## Table: surface energy, work function and mean nearest-neighbour distance for films that contain osmium

This page gives calculated surface energy, work function and mean nearest-neighbour distance for 8 films that contain osmium. The calculations were done in the unnamed code at the PBEsol level.

```
crystal        crystal structure    film  surface energy (J/m²)  work function (eV)  mean nearest-neighbour distance (Å)
Rb2OsBr6(111)              Fm-3m  11.9 Å                   0.08               5.025                                2.718
Pt4Os(10-11)                R-3m   7.1 Å                   2.34               5.633                                2.628
ScOs2(10-10)            P6_3/mmc   4.5 Å                   2.72               3.931                                2.593
Al2RhOs(110)             Heusler   8.4 Å                   2.59               4.942                                2.548
ThOs2Si2(100)             I4/mmm   6.3 Å                   2.56               4.356                                2.518
OsSi(001)                  P2_13   7.1 Å                   2.85               4.929                                2.385
RuOsB4(110)                 Pmm2  12.2 Å                   2.35               5.473                                1.909
LiOsO3(11-20)               R-3c   5.1 Å                   1.39               5.079                                1.867
```

Pt4Os(10-11) comes out with the largest work function, at 5.633 eV, while ScOs2(10-10) has the smallest work function, at 3.931 eV. On the whole, the surface energy and the work function move in opposite directions: a higher surface energy tends to come with a smaller work function. Pt4Os(10-11) and Rb2OsBr6(111) go the other way. Although the surface energy of Pt4Os(10-11) (2.34 J/m²) is higher than that of Rb2OsBr6(111) (0.08 J/m²), the work function of Pt4Os(10-11) (5.633 eV) is larger than that of Rb2OsBr6(111) (5.025 eV).